# Crystals that contain oxygen: Debye temperature and shear modulus

We calculated the Debye temperature and shear modulus of 9 crystals that contain oxygen with SevenNet-l3i5, using SevenNet. The table collects the results. The mean atomic mass is read off the formula. It is not an output of the calculations. Whether all of these crystals can be made is not something these calculations show. Some are known only on paper.

| crystal | structure | elastic Debye temperature (K) | mean atomic mass (u) | shear modulus (GPa) |
|---|---|---|---|---|
| Sr2ZrHfO6 | Pmm2 | 443.65 | 54.1 | 65 |
| Sr2CaSn3O9 | P4/mmm | 526.60 | 47.7 | 84 |
| Ca2ZrHfO6 | P4/mmm | 553.71 | 44.6 | 85 |
| MgZnGeSnO6 | R3 | 476.79 | 37.7 | 58 |
| Li2SnTeO6 | R3 | 567.06 | 35.6 | 79 |
| Zr2SiGeO8 | I-4 | 591.44 | 34.3 | 82 |
| Sc2CoMoO6 | C2/m | 403.09 | 34.1 | 36 |
| LaScAl2O6 | Fm-3m | 701.74 | 33.4 | 114 |
| ScAlO3 | R3 | 734.98 | 24.0 | 89 |

Crystals with a higher Debye temperature mostly have a higher shear modulus too. Compare Li2SnTeO6 and Sr2CaSn3O9. The Debye temperature of Li2SnTeO6 is higher, 567.06 K against 526.60 K, but its shear modulus is lower: 79 GPa against 84 GPa. The shear modulus ranges from 36 GPa for Sc2CoMoO6 up to 114 GPa for LaScAl2O6.